Crystals that contain gallium compared by volume per atom, density and formation energy

Calculations with PBEsol, run in Quantum ESPRESSO 7.5, supplied the volume per atom, density and formation energy of the 15 crystals that contain gallium collected in the table below. The mean atomic mass shown alongside follows from the formula alone and is not a calculated result.

| crystal | structure | volume per atom (Å³) | density (g/cm³) | mean atomic mass (u) | formation energy (eV/atom) |
|---|---|---|---|---|---|
| V2GaInO8 | P-1 | 10.4 | 5.5 | 34.5 | −2.103 |
| GaFe3O6 | R3 | 9.7 | 5.7 | 33.3 | −1.461 |
| ScAl4GaN6 | P3m1 | 11.2 | 3.8 | 25.6 | −1.348 |
| GaAl3N4 | P-4m2 | 10.7 | 4.0 | 25.8 | −1.277 |
| Ti4Ga2CN | P-3m1 | 13.0 | 5.7 | 44.6 | −1.100 |
| Al2GaInN4 | Cm | 11.9 | 5.1 | 36.8 | −0.839 |
| La2ScGa9 | P-3m1 | 19.8 | 6.7 | 79.2 | −0.493 |
| Al2Ga4P3N3 | P3m1 | 15.1 | 4.3 | 39.0 | −0.389 |
| AlGaIn2As4 | I-4 | 25.3 | 5.1 | 78.3 | −0.282 |
| Ga2CuSiN4 | P-6m2 | 10.3 | 5.8 | 35.9 | −0.279 |
| AlGaIn2As4 | Cm | 25.4 | 5.1 | 78.3 | −0.257 |
| Ga3AsN2 | R3 | 14.6 | 5.9 | 52.0 | −0.215 |
| Al2Ga3Sb3As2 | Imm2 | 26.2 | 4.9 | 77.8 | −0.189 |
| GaInSbP | Pm | 26.7 | 5.2 | 84.3 | −0.133 |
| AlGaIn2B2As6 | Cm | 20.9 | 5.3 | 66.5 | −0.038 |

In most cases, the crystals with the higher mean atomic mass are also the ones with the larger volume per atom. The comparison between La2ScGa9 and Al2Ga3Sb3As2 breaks the pattern. The mean atomic mass is 79.2 u for La2ScGa9 and 77.8 u for Al2Ga3Sb3As2, but the volume per atom of La2ScGa9, 19.8 Å³, is smaller than the 26.2 Å³ found for Al2Ga3Sb3As2. The volume per atom spans a range from 9.7 Å³ for GaFe3O6 up to 26.7 Å³ for GaInSbP.